# Mean nearest-neighbour distance and formation energy computed for crystals of space group Pmmm

Calculated mean nearest-neighbour distance and formation energy of 11 crystals of space group Pmmm (WC, SIESTA 5.4.2).

| crystal | mean nearest-neighbour distance (Å) | formation energy (eV/atom) |
|---|---|---|
| MgTa2Au | 2.7707 | 0.149 |
| Ta2AgAu | 2.8535 | 0.137 |
| Na6CS | 2.5953 | 0.087 |
| ZrVPd2Si4 | 2.6069 | -0.533 |
| ZrTi2NbSi4 | 2.6008 | -0.536 |
| HfTi3Si4 | 2.6288 | -0.571 |
| GeSnO4 | 1.9761 | -1.506 |
| BaSrCoNiO5 | 2.0419 | -1.974 |
| HfWO4 | 2.0239 | -2.681 |
| BaSrTiVO6 | 2.1011 | -3.190 |
| BaSrZrTiO6 | 2.1604 | -3.441 |

On the whole, the formation energy is higher where the mean nearest-neighbour distance is larger. BaSrZrTiO6 is an exception: its mean nearest-neighbour distance is larger than that of GeSnO4 (2.1604 Å against 1.9761 Å), yet its formation energy is lower (-3.441 eV/atom against -1.506 eV/atom). Ta2AgAu has the largest mean nearest-neighbour distance (2.8535 Å), GeSnO4 the smallest mean nearest-neighbour distance (1.9761 Å).